# Crystals that contain bismuth and their volume per atom, density and formation energy

The table contains 7 crystals that contain bismuth. For each crystal it shows the volume per atom, density and formation energy, calculated with PBE in CP2K.

| crystal | structure | volume per atom (Å³) | density (g/cm³) | formation energy (eV/atom) |
|---|---|---|---|---|
| Bi2TeC | Cm | 25.83 | 8.96 | 0.75 |
| GaIn3BiP3 | Pmm2 | 28.03 | 5.30 | -0.16 |
| Hf3Bi2S3 | P-62m | 24.38 | 8.94 | -0.84 |
| BiPO5 | Cc | 14.69 | 5.17 | -1.36 |
| NaSr3BiO6 | R-3c | 16.23 | 5.50 | -2.09 |
| BiAs | zinc blende | 37.82 | 6.23 | 0.23 |
| LaGaBi2Br3 | P4/mmm | 35.28 | 5.82 | -0.65 |

Of all crystals in the table, BiAs has the largest volume per atom and BiPO5 the smallest. As a rule of thumb for this table, the higher the formation energy, the larger the volume per atom. Not every pair of crystals follows it. Bi2TeC and LaGaBi2Br3 do not follow this tendency. Bi2TeC has the higher formation energy (0.75 eV/atom against -0.65 eV/atom), but its volume per atom is smaller (25.83 Å³ against 35.28 Å³).